**A table of maximum shift of a host atom and outward shift of the neighbours for aluminium vacancies in crystals that contain phosphorus**

Each row is one of 9 aluminium vacancies in crystals that contain phosphorus, with its maximum shift of a host atom and outward shift of the neighbours as calculated with PET-OMat-S in UPET 0.3.1.

```
crystal        crystal structure                                                               defect  max. shift of a host atom (Å)  mean outward shift of neighbours (Å)
AlP                         Imm2  Al vacancy, −1% biaxial strain in the (110) plane, cell of 31 atoms                          0.152                                 -0.12
Al3As2P                    I-4m2                          Al vacancy (next to 4 As), cell of 29 atoms                          0.175                                 -0.17
Al2AsP                      P3m1                  Al vacancy (next to 1 As and 3 P), cell of 35 atoms                          0.259                                 -0.06
Al5As4P                      R3m                           Al vacancy (site 3 of 5), cell of 29 atoms                          0.261                                 -0.16
Al2Ga3InAs4P2                 P1                           Al vacancy (site 3 of 4), cell of 23 atoms                          0.264                                 -0.12
Na3AlP2                     Ibam                                         Al vacancy, cell of 23 atoms                          0.372                                  0.17
Al3GaIn2P6                    Cm                           Al vacancy (site 1 of 2), cell of 35 atoms                          0.427                                 -0.11
Al4Ga2PN5                   P3m1                           Al vacancy (site 3 of 4), cell of 35 atoms                          0.560                                  0.37
Al8AsP7                     Pmm2                           Al vacancy (site 5 of 6), cell of 31 atoms                          0.869                                  0.37
```

Most of the time, the crystal with the larger maximum shift of a host atom is also the one with the larger outward shift of the neighbours. One exception is the Al vacancy in Al2Ga3InAs4P2 against the Al vacancy in Al2AsP: the Al vacancy in Al2Ga3InAs4P2 has the larger maximum shift of a host atom (0.264 Å against 0.259 Å), yet its outward shift of the neighbours is smaller, -0.12 Å against -0.06 Å. Of all the crystals here, the Al vacancy in Al8AsP7 gives the largest maximum shift of a host atom, 0.869 Å, and the Al vacancy in AlP the smallest maximum shift of a host atom, 0.152 Å.